The calculations used r2SCAN as implemented in VASP 6.6.1. They were carried out for 10 sheets that contain zirconium. The table gives the resulting band gap and ionisation energy. Each crystal structure was first relaxed with PBE+D3(BJ). The present values were calculated afterwards.

\begin{tabular}{lrrr}
\hline
crystal & form & band gap (eV) & ionisation energy (eV) \\
\hline
ZrSe2 & 2 layers & 0.6 & 5.83 \\
ZrSnS4 & single layer & 0.6 & 6.86 \\
Zr2Hf2Se3S5 & single layer & 0.9 & 6.19 \\
ZrHf2Se3S3 & single layer & 1.0 & 6.05 \\
ZrSnSe3S & single layer & 1.1 & 6.31 \\
ZrS2 & turned 180°, S over S & 1.3 & 6.70 \\
ZrTiN2Cl2 & 2 layers & 1.4 & 6.91 \\
ZrHf2S6 & 2 layers & 1.4 & 6.66 \\
ZrNCl & 2 layers & 2.1 & 6.87 \\
ZrP2H2O6 & 2 layers & 4.9 & 6.88 \\
\hline
\end{tabular}

Taken together, the 6 crystals that contain sulfur average 1.1 eV in band gap. The remaining crystals average 2.2 eV. In most pairs of crystals, the one with the larger band gap also has the higher ionisation energy. ZrSnSe3S and ZrSnS4 go against this tendency. ZrSnSe3S has the larger band gap, 1.1 eV against 0.6 eV. Yet its ionisation energy is lower, 6.31 eV against 6.86 eV.